**Calculated estimated Vickers hardness, longitudinal speed of sound and maximum zone-centre phonon frequency without LO shift of crystals of space group Imm2**

For 16 crystals of space group Imm2, we calculated the estimated Vickers hardness, longitudinal speed of sound and maximum zone-centre phonon frequency without LO shift with GFN1-xTB as implemented in tblite.

| crystal | estimated Vickers hardness (GPa) | longitudinal speed of sound (km/s) | max. phonon at Γ, no LO shift (cm⁻¹) |
|---|---|---|---|
| B3P2N | 25.56 | 11.865 | 914 |
| Al7As2P3N2 | 4.83 | 6.259 | 438 |
| Al2In3P5 | 4.47 | 5.359 | 400 |
| Ga2InAs3 | 3.71 | 4.142 | 253 |
| In5As2P3 | 3.10 | 4.212 | 345 |
| Ge9Sn | 4.76 | 4.654 | 239 |
| In5AsP4 | 3.45 | 4.459 | 346 |
| Si3GeSn2 | 3.70 | 4.966 | 442 |
| B5SbAs2P2 | 17.72 | 7.962 | 753 |
| Ge7Sn3 | 4.45 | 4.396 | 258 |
| Al5As4P | 4.52 | 5.479 | 414 |
| Si8GeC | 7.70 | 8.029 | 492 |
| Al3AsP2 | 5.34 | 6.438 | 402 |
| AlIn4AsP4 | 3.51 | 4.675 | 367 |
| GaIn4AsP4 | 3.70 | 4.601 | 356 |
| Si2Ge3Sn | 5.09 | 5.187 | 351 |

There is a tendency for the longitudinal speed of sound to be higher where the maximum zone-centre phonon frequency without LO shift is higher. In5As2P3 and Ge9Sn run against this tendency. In5As2P3 has the higher maximum zone-centre phonon frequency without LO shift of the two (345 cm⁻¹ against 239 cm⁻¹), yet its longitudinal speed of sound is lower (4.212 km/s against 4.654 km/s). B3P2N shows the highest maximum zone-centre phonon frequency without LO shift, 914 cm⁻¹. At the other end, Ge9Sn has the lowest maximum zone-centre phonon frequency without LO shift, 239 cm⁻¹.